### Table of minimum direct gaps for crystals of space group Cm

The table lists the minimum direct gaps of 8 crystals of space group Cm, calculated with mBJ in VASP 6.6.1. Structure relaxation was done separately, with PBE, before these calculations. Mean atomic masses are taken from the chemical formula, not calculated.

```
crystal     mean atomic mass (u)  minimum direct gap (eV)
LuScAlGaO6                  41.3                      5.4
ZrSiN2O                     32.7                      3.8
YGa3N4                      44.3                      2.8
VGaSb4O10                   48.0                      2.4
AlGaInP3                    50.7                      1.9
Al4SbAsP2                   45.8                      1.6
Ga4SbAsP2                   67.2                      0.9
In4SbAsP2                   89.7                      0.3
```

The minimum direct gap ranges from 0.3 eV for In4SbAsP2 to 5.4 eV for LuScAlGaO6. A higher mean atomic mass mostly goes with a smaller minimum direct gap.

Compare LuScAlGaO6 and ZrSiN2O: mean atomic mass 41.3 u and 32.7 u, minimum direct gap 5.4 eV and 3.8 eV. Despite the higher mean atomic mass, LuScAlGaO6 has the larger minimum direct gap. Within one group, the minimum direct gap falls with each heavier member of the series Al4SbAsP2 1.6 eV, Ga4SbAsP2 0.9 eV, In4SbAsP2 0.3 eV. The 4 crystals that contain phosphorus have a mean minimum direct gap of 1.2 eV. For the others, the mean is 3.6 eV.